**Worked example on crystals of the CdI2 type: density and lattice parameter a**

The values in the table were not taken from experiment but calculated with CHGNet 0.3.0 in the chgnet package: they gave the density and lattice parameter a of 8 crystals of the CdI2 type. The column for mean atomic mass did not come from the calculations. It was worked out from the formula.

| crystal | density (g/cm³) | mean atomic mass (u) | a (Å) |
|---|---|---|---|
| BaSi2 | 4.138 | 64.50 | 4.06 |
| Nb2C | 7.603 | 65.94 | 3.18 |
| Al2Cu | 4.407 | 39.17 | 2.85 |
| Al2Co | 4.602 | 37.63 | 2.80 |
| Pt2Rh | 17.899 | 164.36 | 2.79 |
| PtRu2 | 15.065 | 132.41 | 2.74 |
| RhRu2 | 11.982 | 101.68 | 2.71 |
| Cu2Ir | 13.452 | 106.44 | 2.67 |

The lattice parameter a was largest for BaSi2 and smallest for Cu2Ir, with values of 4.06 Å and 2.67 Å. As a rule, though not without exceptions, the crystals with the higher density were those with the smaller lattice parameter a. One exception was Pt2Rh. Its density of 17.899 g/cm³ was higher than the 11.982 g/cm³ of RhRu2, but its lattice parameter a of 2.79 Å was larger than the 2.71 Å of RhRu2.